Calculated elastic constant C44 and maximum zone-centre phonon frequency without LO shift for crystals that contain platinum

Calculated elastic constant C44 and maximum zone-centre phonon frequency without LO shift for 11 crystals that contain platinum. Method MACE-MPA-0, program MACE 0.3.16.

| crystal | structure | C44 (GPa) | max. phonon at Γ, no LO shift (cm⁻¹) |
|---|---|---|---|
| FeNi2Pt | Heusler | 107.0 | 200.55 |
| Fe6Pd5Pt | P4/mmm | 97.4 | 229.79 |
| Co4PdPt5 | P4/m | 93.4 | 211.61 |
| NbAlCuPt | F-43m | 70.3 | 251.19 |
| PtAs2 | Pa-3 | 61.0 | 273.48 |
| Zr2NiPtSn2 | R3m | 58.5 | 210.82 |
| Fe2Co3Pt3 | R3m | 47.2 | 219.89 |
| Pt4SiGe3 | R3 | 40.7 | 213.30 |
| YPtSn2 | P4/mmm | 39.6 | 183.06 |
| Co2PtRu2Si10 | R3m | 32.0 | 366.29 |
| VPt4Ge | P-6m2 | 24.7 | 191.39 |

Range of maximum zone-centre phonon frequency without LO shift: from 183.06 cm⁻¹ for YPtSn2 to 366.29 cm⁻¹ for Co2PtRu2Si10. The table gives no clear link between elastic constant C44 and maximum zone-centre phonon frequency without LO shift. Crystals that contain cobalt: 3, mean maximum zone-centre phonon frequency without LO shift 265.93 cm⁻¹. All others: mean 219.20 cm⁻¹.